The numbers in this table are calculated, not measured: density and formation energy for 14 crystals of four elements, from PBEsol runs in VASP 6.6.1. For the mean atomic mass, the formula is all we need, so it isn't a result of the calculations.

```
crystal,structure,density (g/cm³),mean atomic mass (u),formation energy (eV/atom)
Li4ZnCdCl8,F-43m,2.877,34.9,-1.5462
TaSbP2O10,P4mm,4.104,37.5,-1.5693
Zr2TiSnO8,C222,4.910,39.8,-2.9505
Mg2Mn3AlTe8,R-3m,5.416,90.1,-0.3027
GaCuTeS,Aem2,5.429,73.2,-0.3358
Ba3In2O5F2,I4/mmm,6.382,63.3,-2.5586
Ba2LaCu3O7,Pmmm,6.726,55.1,-1.8854
La6In2CN,Fm-3m,6.731,108.9,-0.6326
HfTi6C2N5,R3m,6.783,40.0,-1.6585
Ti2CuAuSi4,P-4m2,6.859,58.6,-0.4787
ZnAu2GeTe4,I-4,7.390,130.3,-0.0888
HfW2SnO10,Pm,7.646,58.9,-2.2514
MnCo3Si3Pb,R3,8.653,65.4,-0.1973
CoCuAu2Sn4,P2/m,10.541,123.9,-0.1688
```

On the whole, crystals with a higher formation energy also have a higher mean atomic mass, though not every pair follows this. Li4ZnCdCl8 and Ba3In2O5F2 don't fit this. The formation energy of Li4ZnCdCl8 is higher (−1.5462 eV/atom vs. −2.5586 eV/atom), but its mean atomic mass of 34.9 u is lower than the 63.3 u of Ba3In2O5F2. Likewise for TaSbP2O10 and HfW2SnO10: with −1.5693 eV/atom against −2.2514 eV/atom, TaSbP2O10 has the higher formation energy, yet TaSbP2O10 is the one whose mean atomic mass is lower (37.5 u vs. 58.9 u).